For 8 point defects in crystals that contain hafnium, the defect formation energy, maximum shift of a host atom and outward shift of the neighbours were calculated with MACE-MPA-0, using MACE, and are collected in the table.

| crystal | crystal structure | defect | defect formation energy (eV) | max. shift of a host atom (Å) | mean outward shift of neighbours (Å) |
|---|---|---|---|---|---|
| CaHfAs2 | R-3m | Hf vacancy, −0.5% biaxial strain in the (0001) plane, cell of 27 atoms | 5.02 | 0.084 | -0.07 |
| Hf2SiGeTe2 | P-4m2 | Si-on-Te antisite, cell of 24 atoms | 1.60 | 0.034 | -0.01 |
| HfPd3 | P6_3/mmc | Pd-on-Hf antisite (site 2 of 2), cell of 32 atoms | 4.27 | 0.040 | 0.00 |
| ZrHf3O8 | I-42m | Zr-on-Hf antisite (4-fold site), cell of 24 atoms | 0.60 | 0.032 | 0.03 |
| Hf2InC | P6_3/mmc | C vacancy, cell of 31 atoms | 3.22 | 0.040 | 0.04 |
| ZrHf5N6 | C2/m | Zr-on-Hf antisite (site 1 of 3), cell of 36 atoms | 0.13 | 0.061 | 0.05 |
| Zr3Hf3N4O6 | Cm | O vacancy (site 2 of 6), cell of 31 atoms | 6.31 | 0.220 | 0.16 |
| Sr2HfSnO6 | C2/m | Sr vacancy, cell of 29 atoms | 7.88 | 0.283 | 0.25 |

At the top of the range in defect formation energy stands the Sr vacancy in Sr2HfSnO6 with 7.88 eV. At the bottom stands the Zr-on-Hf antisite in ZrHf5N6 with 0.13 eV. Where the defect formation energy is higher, the maximum shift of a host atom is usually larger too. An exception is seen for the Si-on-Te antisite in Hf2SiGeTe2 and the Zr-on-Hf antisite in ZrHf5N6: the Si-on-Te antisite in Hf2SiGeTe2 has the higher defect formation energy of the two (1.60 eV against 0.13 eV), yet its maximum shift of a host atom is smaller (0.034 Å against 0.061 Å).

Defect energies are given for neutral defects, with atoms exchanged with the pure elements.